# Calculated mean nearest-neighbour distance and work function of films that contain silicon

Using VASP 6.6.1 with PBEsol, the mean nearest-neighbour distance and work function were calculated for 9 films that contain silicon, and the results are gathered in the table.

```
crystal,crystal structure,film,mean nearest-neighbour distance (Å),work function (eV)
Si2C3(001),C2/m,12.7 Å,1.67,5.310
CoPtSi2(001),P2_1,4.7 Å,2.33,4.986
RuSi(001),P2_13,7.0 Å,2.41,4.790
ZrFe2Si2(100),I4/mmm,3.8 Å,2.35,4.633
WSi2(11-20),P6_222,9.9 Å,2.52,4.617
TiNbSi4(010),Amm2,7.0 Å,2.47,4.601
MoSi2(0001),P6_222,11.0 Å,2.50,4.306
HfTaSi(010),Pnma,5.4 Å,2.62,3.847
Ce2Fe2SiSn(100),–,"8 Å, Sn at the surface",2.45,3.431
```

- Looking down the table, the crystals with a larger mean nearest-neighbour distance mostly show a smaller work function.
- WSi2(11-20) does not fit this tendency: its mean nearest-neighbour distance is larger than that of Ce2Fe2SiSn(100) (2.52 Å against 2.45 Å), yet its work function is larger (4.617 eV against 3.431 eV).
- The largest work function in the table belongs to Si2C3(001) (5.310 eV), and the smallest to Ce2Fe2SiSn(100) (3.431 eV).
- TiNbSi4(010) and Ce2Fe2SiSn(100) have nearly the same mean nearest-neighbour distance (2.47 Å and 2.45 Å), yet their work function values differ clearly, at 4.601 eV and 3.431 eV.